## How crystals that contain oxygen compare in band gaps

For 8 crystals that contain oxygen, we calculated the band gaps. The calculations used PBE and were carried out in ABINIT 10.8.3. The atomic positions and cells come from an earlier relaxation with PBEsol. The mean atomic mass needs no simulation. Each formula determines it.

| crystal | band gap (eV) | mean atomic mass (u) |
|---|---|---|
| CsAuO (Cmcm) | 1.53 | 115.29 |
| Cu2O (Pn-3m) | 0.58 | 47.70 |
| SrTiO3 (I4/mcm) | 2.03 | 36.70 |
| RbAlO2 (Fd-3m) | 3.51 | 36.11 |
| SiGeO4 (P2_1) | 3.99 | 27.45 |
| TiO2 (Pnma) | 3.17 | 26.62 |
| SiO2 (P1) | 5.75 | 20.03 |
| LiH2ClO (Cmcm) | 5.69 | 12.08 |

The band gap spans a range from 0.58 eV for Cu2O to 5.75 eV for SiO2. Look down the table, and a pattern appears. A higher mean atomic mass generally goes with a smaller band gap. Compare CsAuO with Cu2O. The mean atomic mass is 115.29 u for CsAuO and 47.70 u for Cu2O. The band gap is 1.53 eV for CsAuO and 0.58 eV for Cu2O. So CsAuO has the higher mean atomic mass but the larger band gap.

PBE tends to underestimate band gaps compared with measurements.